Below are 13 films that contain cadmium, each with its ionisation energy, minimum direct gap and electron affinity as calculated with PBE+D3 in CP2K. The crystal structures were relaxed beforehand with PBE, a different method from the one used here.

| crystal | crystal structure | film | ionisation energy (eV) | minimum direct gap (eV) | electron affinity (eV) |
|---|---|---|---|---|---|
| Cd5Te4S(11-20) | R3m | 9.2 Å | 5.4 | 1.413 | 4.003 |
| MgCdSe2(11-20) | P3m1 | 8.6 Å | 6.1 | 2.099 | 3.953 |
| CaCd2As2(11-20) | P-3m1 | 8.9 Å | 4.3 | 0.400 | 3.867 |
| Mg5CdO6(100) | C2/m | 9.2 Å | 4.6 | 0.955 | 3.598 |
| Zn6Cd2SeS7(11-20) | – | 8 Å, Se at the surface | 6.1 | 2.247 | 3.885 |
| CdS(10-10) | wurtzite | 10.9 Å | 5.9 | 1.463 | 4.486 |
| Zn3CdS4(11-20) | – | 8 Å, S at the surface | 6.2 | 2.280 | 3.915 |
| Zn6Cd2S7O(11-20) | – | 8 Å, O at the surface | 6.0 | 1.942 | 4.031 |
| CdSnSbP(11-20) | R3m | 8.7 Å | 5.0 | 0.662 | 4.423 |
| Cd5Te2Se2S(11-20) | R3m | 8.9 Å | 5.4 | 1.342 | 4.033 |
| ZnCdTeSe(11-20) | R3m | 6.6 Å | 5.3 | 1.565 | 3.772 |
| Zn6Cd2TeS7(11-20) | – | 8 Å, Te at the surface | 5.9 | 2.262 | 3.605 |
| Cd3HgSe2S2(010) | Cm | 6.5 Å | 5.8 | 1.609 | 4.226 |

The ionisation energy ranges from 4.3 eV for CaCd2As2(11-20) up to 6.2 eV for Zn3CdS4(11-20). Crystals with a higher ionisation energy mostly have a larger minimum direct gap too. Compare MgCdSe2(11-20) and Zn6Cd2TeS7(11-20). The ionisation energy of MgCdSe2(11-20) is higher, 6.1 eV against 5.9 eV, but its minimum direct gap is smaller: 2.099 eV against 2.262 eV. Split the table: 8 crystals contain sulfur. Their mean ionisation energy is 5.8 eV, against 5.1 eV for the rest.